For 7 crystals of two elements, VASP calculations at the PBE level give the volume per atom and density shown below. The mean atomic mass is derived from the formula alone.

```
crystal        mean atomic mass (u)  volume per atom (Å³)  density (g/cm³)
LiW (P6_3mc)                     95                 12.75             12.4
Co3Bi (Fm-3m)                    96                 14.35             11.2
Zr2C (Fmmm)                      65                 16.88              6.4
BiC (WC type)                   110                 17.75             10.3
GaAs2 (P-6m2)                    73                 22.86              5.3
LiSc3 (Cmmm)                     35                 23.88              2.5
Cs3H (I4/mmm)                   100                 83.49              2.0
```

The density is highest for LiW, at 12.4 g/cm³, and lowest for Cs3H, at 2.0 g/cm³. The density is mostly lower where the volume per atom is larger.

BiC and Zr2C break the pattern. The volume per atom of BiC is larger (17.75 Å³ against 16.88 Å³), but its density is higher (10.3 g/cm³ against 6.4 g/cm³). BiC is denser than Zr2C despite its larger volume per atom, because its atoms are heavier on average: 110 u against 65 u. Density is the mean atomic mass divided by the volume per atom, so the heavier atoms outweigh the extra room.

As a rule, PBE slightly overestimates volumes and so slightly underestimates densities.